All values in the table are calculated results: the outward shift of the neighbours, defect formation energy and maximum shift of a host atom of 9 point defects in crystals that contain aluminium, obtained with SevenNet-l3i5 in SevenNet 0.13.0.

```
crystal      crystal structure                                               defect  mean outward shift of neighbours (Å)  defect formation energy (eV)  max. shift of a host atom (Å)
Na2AlGaO4                 C2/m  O vacancy (next to 2 Al and 1 Ga), cell of 31 atoms                                -0.040                          6.09                           0.51
AlGa3P4                  P-4m2                         Al vacancy, cell of 31 atoms                                -0.198                          3.65                           0.20
Sc6AlInN8                 Pmmm  N vacancy (next to 2 Al and 4 Sc), cell of 31 atoms                                 0.138                          3.14                           0.22
Al3Ga2As5                  R3m           Al vacancy (site 3 of 3), cell of 29 atoms                                -0.238                          2.70                           0.25
Al2In2AsP3                  Pm  Al vacancy (next to 1 As and 3 P), cell of 31 atoms                                -0.554                          2.38                           2.14
AlGa3AsP3                  R3m           Ga vacancy (site 2 of 3), cell of 31 atoms                                -0.283                          2.34                           0.33
Al2GaIn3Sb6              P-4m2           In vacancy (site 2 of 2), cell of 23 atoms                                -0.335                          1.39                           0.34
AlGa4InSb6                P3m1           Ga vacancy (site 1 of 4), cell of 35 atoms                                -0.245                          1.32                           0.34
AlCu                      R-3m                  Cu-on-Al antisite, cell of 36 atoms                                -0.018                         -0.25                           0.04
```

In general, the maximum shift of a host atom goes down as the outward shift of the neighbours goes up, although not in every case. The O vacancy in Na2AlGaO4 and the Ga vacancy in AlGa3AsP3 depart from this pattern. The outward shift of the neighbours is larger for the O vacancy in Na2AlGaO4 (-0.040 Å) than for the Ga vacancy in AlGa3AsP3 (-0.283 Å), yet the maximum shift of a host atom of the O vacancy in Na2AlGaO4, at 0.51 Å, is larger than the 0.33 Å found for the Ga vacancy in AlGa3AsP3. The 3 crystals that contain arsenic have a mean maximum shift of a host atom of 0.91 Å, compared with 0.28 Å for the others. Of all the crystals in the table, the Al vacancy in Al2In2AsP3 has the largest maximum shift of a host atom (2.14 Å) and the Cu-on-Al antisite in AlCu the smallest (0.04 Å).